We calculated band gap, mean nearest-neighbour distance, density and formation energy for 11 crystals of space group P1. The method was r2SCAN. The program was VASP 6.6.1. The results are listed below.

```
crystal        band gap (eV)  mean nearest-neighbour distance (Å)  density (g/cm³)  formation energy (eV/atom)
Si3GeN4O2              4.862                                 1.68             3.30                      -1.578
ScTa2AlO8              3.595                                 1.93             7.44                      -3.318
GeSnSeS3               2.342                                 2.28             3.70                      -0.401
AlGa6InN8              2.106                                 1.94             5.92                      -0.706
GaAlAs2                1.459                                 2.45             4.49                      -0.542
RbK3Sn2I12             1.125                                 3.05             4.19                      -1.156
In2CdTe4               0.838                                 2.80             5.57                      -0.496
La9Pd4Pt2              0.000                                 3.00             8.15                      -0.819
Si3Ge2Sn2PbC4          0.000                                 2.06             5.92                       0.603
Cu2HgGeS4              0.000                                 2.28             5.40                      -0.297
Cd2GeSnAs4             0.000                                 2.51             5.47                      -0.115
```

The formation energy ranges from -3.318 eV/atom for ScTa2AlO8 to 0.603 eV/atom for Si3Ge2Sn2PbC4. A higher formation energy tends to go with a smaller band gap. GeSnSeS3 and La9Pd4Pt2 are one exception to this. The formation energy of GeSnSeS3 is higher (-0.401 eV/atom against -0.819 eV/atom). Its band gap is larger (2.342 eV against 0.000 eV).